Table of effective electron mass and volume per atom, calculated with PBEsol in Quantum ESPRESSO, covering 11 crystals that contain bromine.

| crystal | structure | electron mass (mₑ) | volume per atom (Å³) |
|---|---|---|---|
| NaBrF2 | R-3m | 0.90 | 18.43 |
| YTlBr4 | Cmmm | 0.85 | 37.59 |
| K2PdBr4 | P4/mmm | 0.74 | 33.04 |
| LiPbBr3 | cubic perovskite | 0.56 | 39.51 |
| K3LiBr4 | Pm-3m | 0.40 | 31.98 |
| Cs2AlInBrCl5 | I4mm | 0.40 | 30.58 |
| Rb4Br3F | Pm-3m | 0.40 | 36.97 |
| K2BrCl | C2/m | 0.40 | 32.40 |
| CsBr | rock salt | 0.37 | 46.43 |
| Li4I3Br | Pm-3m | 0.34 | 24.39 |
| MgAgHBr2 | Pmmm | 0.32 | 19.51 |

Plotted against the effective electron mass, the volume per atom would show no clear pattern for these entries. The largest volume per atom in the table is that of CsBr (46.43 Å³), the smallest that of NaBrF2 (18.43 Å³).